### Band gap and elastic constant C12 of crystals that contain nitrogen

This table holds band gap and elastic constant C12 for 7 crystals that contain nitrogen. The calculations used PBEsol as implemented in VASP 6.6.1.

| crystal | structure | band gap (eV) | C12 (GPa) |
|---|---|---|---|
| Zr2N2O | I4/mmm | 1.536 | 131.62 |
| InAlN2 | P4/mmm | 1.252 | 65.02 |
| Li2SiN2 | I4/mmm | 0.722 | 23.96 |
| Sc3AlN4 | Pm-3m | 0.270 | 116.83 |
| Zr2VN3 | I4/mmm | 0.000 | 201.62 |
| ZrHfN2 | P-6m2 | 0.000 | 153.26 |
| Nb2WCN2 | P-6m2 | 0.000 | 245.29 |

The elastic constant C12 and the band gap mostly run against each other: a higher elastic constant C12 usually means a smaller band gap. Zr2N2O and Li2SiN2 break the trend. With 131.62 GPa, the elastic constant C12 of Zr2N2O is higher than the 23.96 GPa of Li2SiN2. The band gap of Zr2N2O is larger, though: 1.536 eV against 0.722 eV.